# Computed maximum atomic spin moment and formation energy for crystals that contain vanadium

The following table holds maximum atomic spin moment and formation energy of 10 crystals that contain vanadium, as computed with PBE+U in VASP 6.6.1. We take the mean atomic mass from the formula, not from the calculations.

| crystal | mean atomic mass (u) | max. spin moment of an atom (μB) | formation energy (eV/atom) |
|---|---|---|---|
| Ba3ScVO6 (C2/c) | 55 | 1.82 | −3.155 |
| Mg4V2O7 (Cmce) | 24 | 1.84 | −2.629 |
| Na3LiV8O16 (Pm) | 26 | 1.88 | −2.456 |
| RbV3Ge2O9 (P6_3/mmc) | 35 | 1.89 | −2.372 |
| BaV6O16 (Amm2) | 30 | 0.00 | −2.328 |
| Rb2V2NiO7 (P2_12_12) | 37 | 1.79 | −2.225 |
| KV3NiO9 (R3) | 28 | 1.79 | −2.223 |
| V2InO5 (Pmmn) | 37 | 1.55 | −2.183 |
| KV4Cu3O12 (R-3) | 31 | 0.92 | −1.907 |
| VHgSbO4 (P4_322) | 62 | 0.00 | −1.606 |

RbV3Ge2O9 matches BaV6O16 closely in formation energy (−2.372 eV/atom against −2.328 eV/atom) but not in maximum atomic spin moment, where it has 1.89 μB against 0.00 μB. The formation energy and the maximum atomic spin moment tend to move in opposite directions: a higher formation energy usually comes with a smaller maximum atomic spin moment. Compare RbV3Ge2O9 with Ba3ScVO6: the formation energy of RbV3Ge2O9 is higher (−2.372 eV/atom against −3.155 eV/atom), and still its maximum atomic spin moment is larger, at 1.89 μB against 1.82 μB.